# Crystals of space group Pm-3m that contain oxygen: calculated elastic constant C12, transverse speed of sound and lattice parameter a

For 6 crystals of space group Pm-3m that contain oxygen, we calculated the elastic constant C12, transverse speed of sound and lattice parameter a with PBE, using the unnamed plane-wave code, and the results are collected in the table below.

```
crystal  C12 (GPa)  transverse speed of sound (km/s)  a (Å)
SrEu3O4      44.96                               2.8   5.10
BaEu3O4      45.81                               2.6   5.21
Ba3SrO4      46.46                               2.6   5.49
Eu3CoO4      56.93                               2.6   4.91
Eu3CdO4      57.66                               2.4   5.04
SrCd3O4      75.51                               2.7   4.88
```

Among these crystals, SrCd3O4 has the highest elastic constant C12 at 75.51 GPa, while SrEu3O4 has the lowest at 44.96 GPa. Crystals with a higher elastic constant C12 tend to have a smaller lattice parameter a. The trend does not hold for Ba3SrO4 and SrEu3O4. Although the elastic constant C12 of Ba3SrO4, 46.46 GPa, is higher than that of SrEu3O4, 44.96 GPa, its lattice parameter a is larger, at 5.49 Å against 5.10 Å.